## Computed densities of states near the Fermi level of crystals of four elements

The table lists the densities of states near the Fermi level of 13 crystals of four elements, calculated with PW91 in GPAW. The structures are relaxed with LDA first and then used as they are. The mean atomic mass column reflects the formula of each crystal, not a computed value.

| crystal | structure | mean atomic mass (u) | DOS within 0.2 eV of the Fermi level (states/eV per atom) |
|---|---|---|---|
| InCoCuAu | F-43m | 108.57 | 0.666 |
| Nb3AlPtMo3 | Pmm2 | 98.58 | 1.125 |
| InGeSbSe4 | I-4m2 | 89.30 | 0.197 |
| Nb3AlNiMo3 | Pmm2 | 81.53 | 1.194 |
| SrWSeO2 | P4/mmm | 76.49 | 0.546 |
| SrTaSeO2 | P4/mmm | 75.91 | 0.309 |
| Mn2Al2GePb | P4mm | 73.94 | 0.592 |
| GaInAsN | R3m | 68.37 | 0.095 |
| SrNbSeO2 | P4/mmm | 58.30 | 0.309 |
| CsKWF6 | F-43m | 52.20 | 1.632 |
| Ti2GeSnC2 | P3m1 | 51.85 | 0.456 |
| SrVSeO2 | P4/mmm | 49.91 | 0.460 |
| CsKCrF6 | F-43m | 37.55 | 0.828 |

The table shows no clear relation between the mean atomic mass and the density of states near the Fermi level. The density of states near the Fermi level ranges from 0.095 states/eV per atom for GaInAsN up to 1.632 states/eV per atom for CsKWF6. Crystals that contain selenium, 5 in all, average 0.364 states/eV per atom in density of states near the Fermi level, against 0.824 states/eV per atom for the remainder.